Here are the Young's modulus, density, bulk modulus and maximum zone-centre phonon frequency without LO shift of 8 crystals that contain silicon, as obtained from SevenNet-l3i5 calculations with SevenNet 0.13.0.

```
crystal     structure  Young's modulus (GPa)  density (g/cm³)  bulk modulus (GPa)  max. phonon at Γ, no LO shift (cm⁻¹)
TiSi4C5           R3m                    173             3.32              175.41                                   830
Si5Ge6Sn           C2                     87             4.19               71.39                                   348
Si2Ge3Sn         Imm2                     77             4.53               68.42                                   343
TiCoSi3Ge          C2                     95             5.38              144.10                                   452
PtSi5SnC5        P3m1                    195             5.63              180.02                                   825
TiTaMoSi6          P2                    172             6.44              175.81                                   398
TaSi2C3          Imm2                    186             6.50              175.72                                   717
TaMoSi2Ge2       C2/m                    221             8.86              197.26                                   387
```

TaMoSi2Ge2 has the highest density in the table at 8.86 g/cm³, and TiSi4C5 the lowest density at 3.32 g/cm³. There is a tendency for the bulk modulus to be higher where the density is higher. Si2Ge3Sn and TiSi4C5 go against this: the density of Si2Ge3Sn is higher (4.53 g/cm³ against 3.32 g/cm³), yet its bulk modulus is lower (68.42 GPa against 175.41 GPa). Averaged over the 3 entries that contain tantalum, the density is 7.27 g/cm³. The remaining crystals average 4.61 g/cm³.